Calculations with PBE in VASP were carried out for 7 aluminium vacancies in crystals that contain aluminium. The table gives the resulting defect formation energy and density of states near the Fermi level.

| crystal | crystal structure | defect | defect formation energy (eV) | DOS within 0.4 eV of the Fermi level (states/eV per atom) |
|---|---|---|---|---|
| MgAlAu2 | P6_3/mmc | Al vacancy, cell of 31 atoms | 1.34 | 0.3 |
| KLaAl8 | C2/m | Al vacancy (site 1 of 4), cell of 29 atoms | 1.01 | 0.3 |
| Al2Pt | antifluorite | Al vacancy, cell of 47 atoms | 0.97 | 0.4 |
| TiNb3Al2C2 | P3m1 | Al vacancy (next to 6 Al and 6 Nb), cell of 31 atoms | 3.24 | 0.5 |
| Ti2NbAl5 | Pmm2 | Al vacancy (site 3 of 5), −3% biaxial strain in the (100) plane, cell of 31 atoms | 1.60 | 0.6 |
| AlPtMo6 | Pm-3 | Al vacancy, cell of 31 atoms | 3.80 | 0.8 |
| Y3Ti3Al2C2 | P4mm | Al vacancy (8-fold site), cell of 29 atoms | 3.03 | 0.8 |

A higher density of states near the Fermi level generally goes together with a higher defect formation energy in this table. Comparing the Al vacancy in Al2Pt with the Al vacancy in MgAlAu2 gives a counterexample. The density of states near the Fermi level is higher for the Al vacancy in Al2Pt (0.4 states/eV per atom against 0.3 states/eV per atom), while the defect formation energy is lower (0.97 eV against 1.34 eV). Averaged over the 3 crystals that contain titanium, the density of states near the Fermi level is 0.6 states/eV per atom. For the others the average is 0.5 states/eV per atom. All defects are taken as neutral. Their energies are given for exchange of atoms with the pure elements.